Here are 18 point defects in crystals that contain copper, and for each one we've got the density of states near the Fermi level, distance to the site's neighbours and change in volume per atom, computed with PBEsol using GPAW.

```
crystal     crystal structure                      defect  DOS within 0.4 eV of the Fermi level (states/eV per atom)  mean distance to neighbours (Å)  change in volume (%)
Cu3Sn                P6_3/mmc                    16.7% Co                                                       0.53                             2.66                  -2.6
Cu3Au3Sn2                Amm2                    16.7% Ag                                                       0.28                             2.88                  -0.4
CuAsS                    Pnma  Ge-doped, cell of 24 atoms                                                       0.19                             2.42                  -0.1
Cu3Se2                P-42_1m                      25% Cl                                                       0.48                             2.56                   1.0
NbFeCo3Cu3              P-4m2                    8.33% Zn                                                       0.81                             2.61                   1.1
CuAu2Sn3             P6_3/mmc                    8.33% Ga                                                       0.35                             2.81                   0.3
Al5CuWMo               P4/mmm  Si-doped, cell of 32 atoms                                                       0.22                             2.75                  -0.3
CuAu2                   P-3m1  In-doped, cell of 27 atoms                                                       0.30                             2.84                   0.7
AlNiCuMo                 P4mm                      25% Ag                                                       0.58                             2.73                   3.1
SrGaCu2                  R-3m                    12.5% Cd                                                       0.46                             2.56                   1.1
La2CuSi3                P-6m2  Ba-doped, cell of 24 atoms                                                       0.55                             3.27                   2.0
Co3Cu                   P-6m2                    16.7% Ni                                                       1.00                             2.45                   0.1
Cu3Ge                   P-6m2  In-doped, cell of 36 atoms                                                       0.33                             2.72                   1.5
AlCu                      P-1                      20% Ag                                                       0.22                             2.66                   5.3
Al4CuIr                  I422  Ru-doped, cell of 24 atoms                                                       0.43                             2.55                  -0.1
Ti2AlCu                  Cmmm                      25% Zr                                                       0.93                             2.80                   5.2
AlNiCu                   P3m1                      25% Ge                                                       0.58                             2.59                   0.4
CuSn                NiAs type                      25% Au                                                       0.33                             2.78                   5.5
```

There's no obvious trend connecting density of states near the Fermi level with change in volume per atom in these data. The highest density of states near the Fermi level in the table belongs to Co3Cu with 16.7% Ni, at 1.00 states/eV per atom, and the lowest to Ge-doped CuAsS, at 0.19 states/eV per atom.